**Calculation record: work function and surface energy of films that contain silicon**

The following table holds the work function and surface energy of 11 films that contain silicon. The values come from calculations in GPAW with PBEsol.

\begin{tabular}{lrrrr}
\hline
crystal & crystal structure & film & work function (eV) & surface energy (J/m²) \\
\hline
VW2Si6(001) & Immm & 14.3 Å & 4.911 & 3.0 \\
PdPtSi2(010) & P2\_1/m & 7.1 Å & 4.865 & 1.7 \\
SiGe2C(010) & Cm & 7.9 Å & 4.778 & 1.1 \\
NiSi(100) & Pmmn & 10.4 Å & 4.759 & 1.8 \\
TiSi2(001) & Cmcm & 10.7 Å & 4.474 & 1.8 \\
HfNiSi2(100) & Pmn2\_1 & 3.8 Å & 4.472 & 1.7 \\
CeIr2Si2(100) & I4/mmm & 8.1 Å & 4.326 & 2.1 \\
Nb2VSi6(001) & C222 & 6.5 Å & 4.016 & 2.4 \\
BaAlSiH(11-20) & P3m1 & 6.5 Å & 3.763 & 1.0 \\
HfTiSiC(100) & Pmn2\_1 & 9.1 Å & 3.374 & 2.3 \\
ZrTiSi2(010) & Pmn2\_1 & 20.1 Å & 2.668 & 2.7 \\
\hline
\end{tabular}

Ordering the crystals by work function gives no recognisable order in the surface energy. For the 3 crystals that contain titanium, the mean work function is 3.505 eV. The remaining entries average 4.486 eV.